### Values of distance to the site's neighbours and change in volume per atom in point defects in crystals that contain tin

For 6 point defects in crystals that contain tin, the table reports the distance to the site's neighbours and change in volume per atom as calculated with LDA in SIESTA.

```json
[
  {"crystal": "Si2SnC3", "crystal structure": "P3m1", "defect": "B-doped, cell of 24 atoms", "mean distance to neighbours (Å)": 2.062, "change in volume (%)": 0.9},
  {"crystal": "Si2GeSn", "crystal structure": "Pmm2", "defect": "Ga-doped, −2.4% biaxial strain in the (001) plane, cell of 32 atoms", "mean distance to neighbours (Å)": 2.474, "change in volume (%)": 0.3},
  {"crystal": "SnSeS", "crystal structure": "P-3m1", "defect": "12.5% Ta", "mean distance to neighbours (Å)": 2.528, "change in volume (%)": -0.4},
  {"crystal": "Si6SnC", "crystal structure": "P-42m", "defect": "16.7% In", "mean distance to neighbours (Å)": 2.547, "change in volume (%)": 6.7},
  {"crystal": "Sn5Se7S3", "crystal structure": "P3m1", "defect": "4.76% P", "mean distance to neighbours (Å)": 2.604, "change in volume (%)": -1.6},
  {"crystal": "PtSnS4", "crystal structure": "P2/m", "defect": "25% As, −2.25% biaxial strain in the (001) plane", "mean distance to neighbours (Å)": 2.692, "change in volume (%)": 2.7}
]
```

The table places PtSnS4 with 25% As at the top in distance to the site's neighbours with 2.692 Å and B-doped Si2SnC3 at the bottom with 2.062 Å. Knowing the distance to the site's neighbours of a crystal here says little about its change in volume per atom.